# Density and effective electron mass across crystals that contain calcium

Each row holds one of 18 crystals that contain calcium, with its density and effective electron mass as calculated by LDA in SIESTA.

| crystal | structure | density (g/cm³) | electron mass (mₑ) |
|---|---|---|---|
| CaSnO2 | Pmma | 5.4 | 0.22 |
| CaMgSe2 | C2/m | 3.4 | 0.23 |
| CaZn2P2 | P-3m1 | 4.3 | 0.31 |
| SrCaAsI | Pmm2 | 3.3 | 0.26 |
| SrCaZr2O6 | I-42m | 5.2 | 0.91 |
| Ca3P2 | P-3m1 | 2.5 | 0.48 |
| Ca2PI | P3m1 | 3.2 | 0.70 |
| SrCaZr2O6 | P4/mmm | 5.0 | 0.47 |
| Ca3MgSe4 | Imm2 | 3.4 | 0.26 |
| BaCaZr2O6 | I-42m | 5.6 | 1.00 |
| Ca2BiI | P3m1 | 4.6 | 0.60 |
| Ca2ScTaO6 | Fm-3m | 5.4 | 0.50 |
| BaCaLi2H6 | Fm-3m | 3.1 | 0.41 |
| Ca2In2O5 | Pmm2 | 4.8 | 0.28 |
| CaMg3Se4 | Pm-3m | 4.2 | 0.27 |
| CaZrO3 | I4/mcm | 4.7 | 0.87 |
| Ca2SiO4 | I4/mmm | 4.0 | 0.59 |
| CaF2 | fluorite | 3.4 | 0.54 |

At 5.6 g/cm³, the density of BaCaZr2O6 is the highest in the table. Ca3P2 sits at the other end with 2.5 g/cm³. We see no clear link between the density and the effective electron mass across this table. Whether all of these crystals can be made lies outside what these calculations show. Some are known only on paper.